The table below lists the Young's modulus, bulk modulus, minimum optical phonon frequency and maximum zone-centre phonon frequency without LO shift of 8 crystals of space group P4mm, and every value in it was calculated with MACE-MPA-0 in MACE 0.3.16.

<table>
<tr><th>crystal</th><th>Young's modulus (GPa)</th><th>bulk modulus (GPa)</th><th>min. optical phonon at Γ (cm⁻¹)</th><th>max. phonon at Γ, no LO shift (cm⁻¹)</th></tr>
<tr><td>LiTiO3</td><td>87.8</td><td>113.5</td><td>175.35</td><td>582</td></tr>
<tr><td>HfFeCoNi</td><td>121.7</td><td>149.9</td><td>112.36</td><td>205</td></tr>
<tr><td>AlCu2Ag</td><td>67.2</td><td>107.6</td><td>103.54</td><td>258</td></tr>
<tr><td>AlNi2Sb</td><td>38.0</td><td>95.0</td><td>69.75</td><td>281</td></tr>
<tr><td>Fe3Co3Ni4</td><td>239.7</td><td>192.2</td><td>65.62</td><td>254</td></tr>
<tr><td>Ti7Al4Cu3</td><td>142.3</td><td>124.0</td><td>52.79</td><td>306</td></tr>
<tr><td>ZrTi2Pb3O9</td><td>62.3</td><td>63.1</td><td>16.36</td><td>884</td></tr>
<tr><td>HfTi2Pb3O9</td><td>59.8</td><td>69.4</td><td>13.89</td><td>877</td></tr>
</table>

The bulk modulus and the Young's modulus generally go up together here: where the bulk modulus is higher, the Young's modulus is usually higher too. We should not expect the rule to hold for every pair. For AlNi2Sb and ZrTi2Pb3O9, the bulk modulus values are 95.0 GPa and 63.1 GPa, so AlNi2Sb has the higher one, but the Young's modulus values are 38.0 GPa and 62.3 GPa, and the Young's modulus of AlNi2Sb is lower. Reading down the column, we find that the Young's modulus is highest for Fe3Co3Ni4, at 239.7 GPa, and lowest for AlNi2Sb, at 38.0 GPa.